## Work function, density of states near the Fermi level and surface energy of films with (001) faces that contain germanium

The unnamed code was used to calculate the work function, density of states near the Fermi level and surface energy of 15 films with (001) faces that contain germanium with r2SCAN, and the results were entered in the table.

| crystal | crystal structure | film | work function (eV) | DOS within 0.2 eV of the Fermi level (states/eV per atom) | surface energy (J/m²) |
|---|---|---|---|---|---|
| CoNiSiGe(001) | P2_1/m | 5.9 Å | 4.36 | 0.475 | 1.724 |
| Ta2NbSi2Ge4(001) | C222 | 6.7 Å | 4.34 | 0.915 | 1.971 |
| CoIrSiGe(001) | P2_1 | 9.4 Å | 4.73 | 0.677 | 1.442 |
| Ni2SiGe(001) | P2_1 | 9.2 Å | 4.63 | 0.280 | 0.698 |
| HfCo4Ge6(001) | I-42m | 8.5 Å | 5.06 | 0.499 | 1.330 |
| NiRuGe2(001) | P2_1 | 14.2 Å | 4.55 | 0.494 | 1.976 |
| NiPdSiGe(001) | P2_1 | 5.6 Å | 4.68 | 0.396 | 0.911 |
| WGe(001) | P2_13 | 12.5 Å | 4.42 | 0.513 | 1.827 |
| NiPtSiGe(001) | P2_1 | 14.1 Å | 4.87 | 0.338 | 1.177 |
| YGe3(001) | Cmcm | 7.8 Å | 4.20 | 0.361 | 0.936 |
| ThGe2(001) | Cmcm | 7.9 Å | 3.73 | 0.402 | 0.976 |
| NiGe(001) | Pnma | 8.8 Å | 4.62 | 0.439 | 1.571 |
| TiSiGe(001) | P2/c | 12.0 Å | 4.75 | 0.533 | 1.704 |
| RhGe(001) | P2_13 | 7.3 Å | 4.60 | 0.586 | 1.252 |
| NiPdGe(001) | P4/nmm | 12.4 Å | 4.39 | 0.198 | 1.180 |

The surface energy of a crystal here gave no useful indication of its work function. The work function ranged from 3.73 eV for ThGe2(001) to 5.06 eV for HfCo4Ge6(001).